## Phosphorus-doped crystals: change in volume per atom and density of states near the Fermi level

This table holds calculated values of change in volume per atom and density of states near the Fermi level for 16 phosphorus-doped crystals. The calculations used PBE and were run in Quantum ESPRESSO.

```
crystal  crystal structure                     defect  change in volume (%)  DOS within 0.4 eV of the Fermi level (states/eV per atom)
NbMoCN              P6_3mc  P-doped, cell of 32 atoms                 2.556                                                       0.30
Ti3NbC4               R-3m  P-doped, cell of 32 atoms                 2.963                                                       0.27
NbSi2C3                 R3  P-doped, cell of 24 atoms                 4.146                                                       0.32
Si2GeC              P6_3mc  P-doped, cell of 32 atoms                 4.790                                                       0.19
Si4Ge3C              P-43m  P-doped, cell of 32 atoms                -0.901                                                       0.15
HfN              rock salt  P-doped, cell of 32 atoms                 3.386                                                       0.30
Si6GeC                P3m1  P-doped, cell of 32 atoms                -0.845                                                       0.13
MoN                WC type  P-doped, cell of 36 atoms                 2.710                                                       0.54
IrO2              P4_2/mnm  P-doped, cell of 24 atoms                 4.203                                                       0.48
ZrHfC2              P4/mmm  P-doped, cell of 32 atoms                 2.595                                                       0.16
Zr2AlN            P6_3/mmc  P-doped, cell of 32 atoms                 2.923                                                       0.38
Zr2HfN3             I4/mmm  P-doped, cell of 30 atoms                 3.480                                                       0.33
Hf3TiN4             I4/mmm  P-doped, cell of 32 atoms                 3.439                                                       0.38
CaCo4O8               R-3m  P-doped, cell of 26 atoms                 0.324                                                       0.59
Zr3O                  R-3c  P-doped, cell of 32 atoms                 2.823                                                       0.67
TiN              rock salt  P-doped, cell of 32 atoms                 3.941                                                       0.44
```

Sorting the crystals by density of states near the Fermi level gives no recognizable pattern in the change in volume per atom. The mean density of states near the Fermi level is 0.58 states/eV per atom for the 3 crystals that contain oxygen and 0.30 states/eV per atom for the remaining ones.